Crystals of space group R3m that contain phosphorus: band gap, density and mean nearest-neighbour distance

For this exercise we computed the band gap, density and mean nearest-neighbour distance of 6 crystals of space group R3m that contain phosphorus with LDA, using SIESTA, and collected the results in the following table. The mean atomic mass is included for comparison. It follows from the formula rather than from any calculation.

\begin{tabular}{lrrrr}
\hline
crystal & mean atomic mass (u) & band gap (eV) & density (g/cm³) & mean nearest-neighbour distance (Å) \\
\hline
In5Sb2As2P & 99.8 & 0.000 & 5.590 & 2.6473 \\
MgHgPBr & 83.9 & 0.000 & 5.166 & 2.5026 \\
AlInSbP & 73.6 & 0.199 & 4.558 & 2.4772 \\
MgRuP2 & 46.8 & 0.000 & 3.885 & 2.2990 \\
AlGa4P4N & 44.4 & 0.181 & 4.110 & 2.2182 \\
AlBP2 & 24.9 & 0.382 & 2.646 & 2.0720 \\
\hline
\end{tabular}

Crystals with a larger band gap tend to have a smaller mean nearest-neighbour distance. Not every pair follows the trend. Compare AlInSbP and MgRuP2: the band gap is 0.199 eV for AlInSbP and 0.000 eV for MgRuP2, while the mean nearest-neighbour distance is 2.4772 Å and 2.2990 Å, so here the mean nearest-neighbour distance is larger for the crystal whose band gap is larger. The 3 crystals that contain aluminium have a mean band gap of 0.254 eV, while the others average 0.000 eV. Calculations of this kind do not show whether all of these crystals can actually be made, and some of them exist only on paper.